# Computed lattice parameters a for crystals with the cubic Laves structure

LAK calculations performed in VASP provide the lattice parameters a of the 8 crystals with the cubic Laves structure collected here. The mean atomic mass is included for reference. It is derived from the formula rather than from the calculations.

```
crystal  a (Å)  mean atomic mass (u)
CaAl2     7.97                    31
KSb2      9.33                    94
YAl2      7.89                    48
ZrMo2     7.71                    94
KAs2      8.38                    63
TiMo2     7.49                    80
CaRh2     7.64                    82
LaAl2     8.20                    64
```

No clear relation between mean atomic mass and lattice parameter a is apparent in this table. No crystal in the table exceeds the lattice parameter a of KSb2 (9.33 Å), and none falls below that of TiMo2 (7.49 Å).